**Mean nearest-neighbour distance, elastic constant C13 and maximum zone-centre phonon frequency without LO shift in crystals of space group P-3m1**

The table holds the mean nearest-neighbour distance, elastic constant C13 and maximum zone-centre phonon frequency without LO shift of 10 crystals of space group P-3m1. All values are my own calculations with EAM, run in LAMMPS 22 Jul 2025.

| crystal | mean nearest-neighbour distance (Å) | C13 (GPa) | max. phonon at Γ, no LO shift (cm⁻¹) |
|---|---|---|---|
| Fe3Co2Pd | 2.4664 | 110.1 | 286.7 |
| FePd | 2.5987 | 90.8 | 250.8 |
| Fe8Ni3Cu | 2.5290 | 68.0 | 280.3 |
| Fe5Ni | 2.5363 | 57.0 | 270.2 |
| AlCu2Pt | 2.6195 | 59.1 | 279.4 |
| Ni5Pd | 2.5090 | 81.6 | 303.6 |
| Fe2Co3Pt | 2.4233 | 142.6 | 296.8 |
| FeCoNi2 | 2.5038 | 87.0 | 309.8 |
| FeCo3 | 2.5106 | 97.7 | 308.1 |
| Al2CuPt | 2.5502 | 62.6 | 264.9 |

Of all entries, Fe2Co3Pt comes out with the highest elastic constant C13 (142.6 GPa), while Fe5Ni has the lowest (57.0 GPa). On the whole, the elastic constant C13 is lower where the mean nearest-neighbour distance is larger. Compare FePd with Fe8Ni3Cu: the first has the larger mean nearest-neighbour distance (2.5987 Å against 2.5290 Å) and still the higher elastic constant C13 (90.8 GPa against 68.0 GPa). Averaged over the 4 crystals that contain cobalt, the elastic constant C13 is 109.3 GPa. For the rest it is 69.8 GPa.